The table lists the formation energy and volume per atom of 7 crystals of space group P4mm, calculated with PBE in GPAW 26.7.0.

| crystal | formation energy (eV/atom) | volume per atom (Å³) |
|---|---|---|
| CoNi2Pt | −0.01 | 12.277 |
| CoNiCuPt | 0.02 | 12.512 |
| FeNi2Pt | −0.07 | 12.515 |
| Mg2TiSnO6 | −2.22 | 13.637 |
| Ti2TaAl11Ni2 | −0.35 | 15.100 |
| Mg2ZnCdSe4 | −0.82 | 21.274 |
| Ta3NbS10 | −0.54 | 34.458 |

In most cases, the crystals with the larger volume per atom have the lower formation energy. Ta3NbS10 and Mg2TiSnO6 run against this tendency. Ta3NbS10 has the larger volume per atom of the two (34.458 Å³ against 13.637 Å³), yet its formation energy is higher (−0.54 eV/atom against −2.22 eV/atom).

The 4 crystals that contain nickel have a mean formation energy of −0.10 eV/atom, compared with −1.19 eV/atom for the others. The highest formation energy in the table belongs to CoNiCuPt, at 0.02 eV/atom, and the lowest formation energy to Mg2TiSnO6, at −2.22 eV/atom.